**Table of longitudinal speed of sound and maximum zone-centre phonon frequency without LO shift for crystals that contain iodine**

The values below are calculated, not measured. They give the longitudinal speed of sound and maximum zone-centre phonon frequency without LO shift of 8 crystals that contain iodine, from PBEsol runs in the unnamed code.

| crystal | longitudinal speed of sound (km/s) | max. phonon at Γ, no LO shift (cm⁻¹) |
|---|---|---|
| In4I2BrCl (Cm) | 2.47 | 114.69 |
| FePI (Pmn2_1) | 5.41 | 393.37 |
| SrBiIO2 (Cmcm) | 3.27 | 522.06 |
| MgZr2IN3 (P4/mmm) | 5.67 | 652.08 |
| LaSc2S4I (P4/mmm) | 4.67 | 314.61 |
| RbAg2I3 (Cmcm) | 2.02 | 158.95 |
| FeAsI (Pmn2_1) | 4.96 | 287.33 |
| CsPbI3 (cubic perovskite) | 2.37 | 77.15 |

Crystals with a higher longitudinal speed of sound mostly have a higher maximum zone-centre phonon frequency without LO shift as well. There are exceptions. SrBiIO2 and FeAsI are a counterexample. With 4.96 km/s against 3.27 km/s, FeAsI has the higher longitudinal speed of sound. But its maximum zone-centre phonon frequency without LO shift is lower: 287.33 cm⁻¹, against 522.06 cm⁻¹ for SrBiIO2. Of all crystals here, MgZr2IN3 has the highest maximum zone-centre phonon frequency without LO shift. Its value is 652.08 cm⁻¹. The lowest maximum zone-centre phonon frequency without LO shift belongs to CsPbI3, with 77.15 cm⁻¹.